UPET calculations at the PET-MAD-S 1.6 level were carried out for 8 crystals that contain aluminium, and the resulting elastic constant C33, minimum optical phonon frequency and elastic constant C13 are tabulated below.

```
crystal     structure  C33 (GPa)  min. optical phonon at Γ (cm⁻¹)  C13 (GPa)
TaAlCN           P3m1     374.06                            175.2        153
Al2Mo          I4/mmm     204.17                            263.1        116
Al4In2As5N       P3m1     150.80                             35.4         38
ZnAlAsS           R3m     136.58                             72.8         36
AlGa3SbP5         R3m     123.90                             22.9         31
AlBAsN           P3m1      99.69                             26.7         17
AlGaAg2Te4        I-4      55.13                             34.7         38
AlGaHgSe4         I-4      54.69                             47.5         31
```

The highest elastic constant C33 in the table is found for TaAlCN (374.06 GPa), the lowest for AlGaHgSe4 (54.69 GPa). Where the elastic constant C13 is higher, the elastic constant C33 is, as a rule, higher too. Against this trend, the elastic constant C33 of AlGaAg2Te4 (55.13 GPa) is lower than that of AlGa3SbP5 (123.90 GPa), even though the elastic constant C13 of AlGaAg2Te4 (38 GPa) is higher than that of AlGa3SbP5 (31 GPa).